We calculated the mean nearest-neighbour distance and formation energy of 12 crystals that contain titanium with SevenNet-0 as implemented in SevenNet, and the values are collected in the table. The mean atomic mass in the table was obtained from the chemical formula and was not a result of the calculations.

| crystal | structure | mean nearest-neighbour distance (Å) | mean atomic mass (u) | formation energy (eV/atom) |
|---|---|---|---|---|
| Hf3Ti3Al2Ni | Amm2 | 2.68 | 88 | -0.32 |
| TiNiSiGe | Pm | 2.45 | 52 | -0.48 |
| ZrTiCN | R3m | 2.22 | 41 | -1.31 |
| Hf2TiN3 | I4/mmm | 2.18 | 74 | -1.81 |
| CaTi2PbO6 | P4/mmm | 2.11 | 44 | -2.72 |
| Hf2TiPb3O9 | Cm | 2.09 | 78 | -2.52 |
| TiVCN | R3m | 2.08 | 31 | -1.06 |
| HfTi2Pb3O9 | Cmm2 | 2.04 | 69 | -2.44 |
| CdTiO3 | R-3c | 2.04 | 42 | -2.26 |
| HfTiTaRuO8 | P-1 | 1.99 | 53 | -2.62 |
| HfTi3O8 | Pm | 1.88 | 38 | -3.17 |
| TiSiO4 | Cmc2_1 | 1.66 | 23 | -2.96 |

With 2.68 Å, Hf3Ti3Al2Ni showed the largest mean nearest-neighbour distance of all entries. At the other end, the mean nearest-neighbour distance of TiSiO4 was 1.66 Å. Crystals with a larger mean nearest-neighbour distance generally had a higher formation energy, although the trend was not strict. An exception was CaTi2PbO6, whose mean nearest-neighbour distance of 2.11 Å exceeded the 2.04 Å of CdTiO3, while its formation energy of -2.72 eV/atom was lower than the -2.26 eV/atom of CdTiO3.